Below are 7 crystals that contain vanadium with their volume per atom, Poisson's ratio, shear modulus and net spin moment per atom. Every value comes from an r2SCAN calculation in VASP.

```
crystal,structure,volume per atom (Å³),Poisson's ratio,shear modulus (GPa),net moment per atom (μB)
MgVSe2,C2/m,19.641,0.24,47.25,0.00
MgVO2,C2/m,9.561,0.22,124.05,0.00
MgVS2,C2/m,16.855,0.23,58.35,0.00
VSe,Cmcm,18.465,0.25,51.71,0.00
MgVO3,Cmcm,13.860,0.37,36.28,0.20
VO2,rutile,9.763,0.29,122.82,0.33
VNiSi,half-Heusler,13.471,0.35,64.07,0.33
```

Crystals with a larger net spin moment per atom mostly have a higher Poisson's ratio as well. VO2 and MgVO3 go against the tendency. With 0.33 μB against 0.20 μB, the net spin moment per atom of VO2 is larger, while its Poisson's ratio, 0.29, is lower than that of MgVO3, 0.37. The series MgVO2 0.22, MgVS2 0.23, MgVSe2 0.24 replaces one element by the next one down its group. The Poisson's ratio increases at every step. MgVO3 has the highest Poisson's ratio in the table, 0.37, and MgVO2 has the lowest, at 0.22.